For 19 crystals that contain silver, the band gap and elastic constant C12 were calculated with HSE06 using the unnamed code, and the results are collected in the following table.

| crystal | structure | band gap (eV) | C12 (GPa) |
|---|---|---|---|
| Al4Co2AgRu | I4/mmm | 0.0 | 109.69 |
| AgGaS2 | P3m1 | 1.8 | 74.36 |
| SrCuAgGe2 | I-4m2 | 0.0 | 24.07 |
| La2CuAg | P4/mmm | 0.0 | 34.13 |
| CdCuAgSiS4 | I-4 | 2.1 | 60.59 |
| NaCdAgSiS4 | I-4 | 2.6 | 44.64 |
| Mg2GaAgSe4 | I-42m | 2.5 | 44.41 |
| Ba2AgSbO6 | I4/m | 2.1 | 83.61 |
| TiAlAg2 | P4/mmm | 0.0 | 59.63 |
| Al2NiAg | Heusler | 0.0 | 122.82 |
| LaAgO2 | R-3m | 4.2 | 61.69 |
| AlAgS2 | P3m1 | 2.8 | 52.65 |
| Ag3P | ReO3 type | 2.0 | 9.75 |
| GaAgO2 | R-3m | 2.0 | 91.81 |
| CuAg | WC type | 0.0 | 94.07 |
| ScAgS2 | P3m1 | 2.6 | 44.51 |
| Ga2CuAgSe4 | I-4 | 1.3 | 48.02 |
| ZrTiAg | P4/nmm | 0.0 | 109.63 |
| ScAgO2 | R-3m | 3.5 | 66.71 |

Knowing the elastic constant C12 of a crystal in this table does not allow a reliable guess at its band gap. Of all the entries, Ag3P shows the lowest elastic constant C12 and Al2NiAg the highest, with values of 9.75 GPa and 122.82 GPa respectively.